A comparison of effective electron mass and maximum zone-centre phonon frequency without LO shift across crystals of two elements

The table below lists the effective electron mass and maximum zone-centre phonon frequency without LO shift of 10 crystals of two elements, all calculated with r2SCAN+D3(BJ) in GPAW 26.7.0.

```
crystal     structure  electron mass (mₑ)  max. phonon at Γ, no LO shift (cm⁻¹)
AlSe            P-6m2               0.684                                 465.5
SbI3             P6_3               0.498                                 174.9
NaCl        rock salt               0.402                                 190.2
CdCl2            R-3m               0.381                                 234.6
Li2Se    antifluorite               0.369                                 361.8
NaBr        rock salt               0.327                                 152.1
GaSe             C2/m               0.291                                 314.8
BiBr             C2/m               0.224                                 151.2
InS          P6_3/mmc               0.178                                 297.0
InSe         P6_3/mmc               0.118                                 228.8
```

In this table there is no clear relationship between the effective electron mass and the maximum zone-centre phonon frequency without LO shift. The effective electron mass ranges from 0.118 mₑ for InSe up to 0.684 mₑ for AlSe.